For this report, the elastic constant C11, density and volume per atom of 9 crystals of space group P-4m2 were calculated with PET-MAD-S 1.6 using UPET 0.3.1, and the results are collected in the following table.

```
crystal,C11 (GPa),density (g/cm³),volume per atom (Å³)
KLiPbN2,102,5.000,18.681
Hg2PbP2,95,9.421,23.631
Zn6Te5S,90,5.464,26.903
In4Sb3N,86,6.026,28.886
In5TlBi6,52,9.139,30.772
Al3InSb4,87,4.599,30.817
In4Sb3P,83,5.475,32.433
SiSn2Pb,75,6.028,32.552
In4Sb3As,82,5.620,33.219
```

The volume per atom and the elastic constant C11 appear to be inversely linked, since a larger volume per atom generally comes with a lower elastic constant C11 in this set. In4Sb3P does not follow this trend, however: its volume per atom is larger than that of In5TlBi6 (32.433 Å³ against 30.772 Å³), yet its elastic constant C11, 83 GPa, is higher than the 52 GPa of In5TlBi6. In5TlBi6 and Al3InSb4 have nearly the same volume per atom (30.772 Å³ and 30.817 Å³), but their elastic constant C11 differs clearly, being 52 GPa for In5TlBi6 and 87 GPa for Al3InSb4.